The table lists the distance to the site's neighbours and change in volume per atom of 16 point defects in crystals that contain arsenic, calculated with PET-OMat-S in UPET.

\begin{tabular}{lrrrr}
\hline
crystal & crystal structure & defect & mean distance to neighbours (Å) & change in volume (\%) \\
\hline
GaInAs2 & P-4m2 & Pb-doped, cell of 32 atoms & 2.78 & 2.4 \\
Ga2InAsP2 & P3m1 & Ge-doped, cell of 24 atoms & 2.50 & 1.1 \\
In6SbAs5 & P3m1 & 5.56\% Cd & 2.69 & -0.3 \\
KFe2As2 & I4/mmm & Mn-doped, cell of 25 atoms & 2.40 & 0.6 \\
In7As5P2 & R3m & 6.67\% Ge & 2.64 & 0.1 \\
NbAs & I4\_1md & Si-doped, cell of 36 atoms & 2.62 & -0.2 \\
Ga2SbAs & P3m1 & 25\% S & 2.58 & 0.7 \\
AlIn2As3 & Imm2 & Cd-doped, cell of 30 atoms & 2.65 & 1.4 \\
LaPd2As2 & I4/mmm & Pt-doped, cell of 25 atoms & 2.55 & 0.3 \\
Al2InSbAs2 & P3m1 & 11.1\% Se & 2.69 & -0.5 \\
In7As2P5 & R3m & 20\% Sn & 2.88 & 4.7 \\
InAs & rock salt & 6.25\% Si & 2.85 & -0.2 \\
Al2In3As4P & R3m & Se-doped, cell of 30 atoms & 2.64 & 0.6 \\
Al3GaIn3As7 & R3m & S-doped, cell of 42 atoms & 2.56 & 0.0 \\
Al4AsP3 & I-42m & Sn-doped, −0.5\% biaxial strain in the (001) plane, cell of 32 atoms & 2.62 & 1.7 \\
Al2AsP & Pm & Te-doped, cell of 48 atoms & 2.68 & 0.9 \\
\hline
\end{tabular}

The distance to the site's neighbours ranges from 2.40 Å for Mn-doped KFe2As2 to 2.88 Å for In7As2P5 with 20% Sn. No clear tendency links the distance to the site's neighbours of these crystals to their change in volume per atom.